We calculated the formation energy, density and mean nearest-neighbour distance of 9 crystals that contain phosphorus with PET-OMat-S, using UPET 0.3.1. The results are collected in the table.

| crystal | structure | formation energy (eV/atom) | density (g/cm³) | mean nearest-neighbour distance (Å) |
|---|---|---|---|---|
| ThY3P8 | Pm | -0.97 | 5.2 | 2.68 |
| ZrAsP | Pmc2_1 | -0.88 | 6.0 | 2.67 |
| Zr4Si5P3 | Pm | -0.74 | 4.9 | 2.56 |
| Al2Ga2PN3 | I-42m | -0.66 | 4.2 | 2.01 |
| Al4In3As4P3 | R3m | -0.37 | 4.1 | 2.48 |
| Al2In2As3P | R3m | -0.34 | 4.4 | 2.52 |
| Mn2Cu2AsP | P4mm | -0.11 | 7.3 | 2.35 |
| B3SbAsP | P3m1 | 0.10 | 4.9 | 2.06 |
| B2SbP | R3m | 0.14 | 4.8 | 2.04 |

ThY3P8 came out with the largest mean nearest-neighbour distance, 2.68 Å, while Al2Ga2PN3 had the smallest mean nearest-neighbour distance, 2.01 Å. On the whole, the formation energy tended to be lower where the mean nearest-neighbour distance was larger. Mn2Cu2AsP and Al2Ga2PN3 went against the tendency. The mean nearest-neighbour distance was larger for Mn2Cu2AsP (2.35 Å) than for Al2Ga2PN3 (2.01 Å), while the formation energy of Mn2Cu2AsP (-0.11 eV/atom) was higher than that of Al2Ga2PN3 (-0.66 eV/atom).